The table below lists the density of states near the Fermi level and surface energy of 12 films with (110) faces, as calculated with PBEsol in VASP.

| crystal | crystal structure | film | DOS within 0.2 eV of the Fermi level (states/eV per atom) | surface energy (J/m²) |
|---|---|---|---|---|
| In6CuAg(110) | C2/m | 11.7 Å | 0.411 | 0.434 |
| ZrTiS2(110) | P4mm | 4.9 Å | 0.670 | 0.566 |
| YZnPt(110) | I4mm | 12.4 Å | 0.456 | 0.963 |
| LiMgPtSn(110) | F-43m | 6.8 Å | 0.393 | 1.002 |
| KMnFeAs2(110) | Cmme | 9.7 Å | 0.677 | 1.054 |
| LiLu2Pt(110) | Heusler | 7.2 Å | 0.868 | 1.183 |
| CeS(110) | rock salt | 5.9 Å | 3.390 | 1.391 |
| ZnCuPt2(110) | Heusler | 4.2 Å | 0.601 | 1.749 |
| Ti2AlCu(110) | Pmmm | 4.6 Å | 1.360 | 1.906 |
| RuSi(110) | CsCl type | 4.1 Å | 0.788 | 2.127 |
| FeCoNi2(110) | Pmmm | 8.0 Å | 0.935 | 2.412 |
| Rh(110) | fcc | 8.0 Å | 1.604 | 2.837 |

A higher density of states near the Fermi level is, for the most part, accompanied by a higher surface energy. The comparison of CeS(110) with RuSi(110) runs against this tendency. Although the density of states near the Fermi level of CeS(110) is higher, at 3.390 states/eV per atom compared with 0.788 states/eV per atom, its surface energy of 1.391 J/m² is lower than the 2.127 J/m² of RuSi(110). Of the crystals in the table, CeS(110) has the highest density of states near the Fermi level, at 3.390 states/eV per atom, and LiMgPtSn(110) the lowest, at 0.393 states/eV per atom.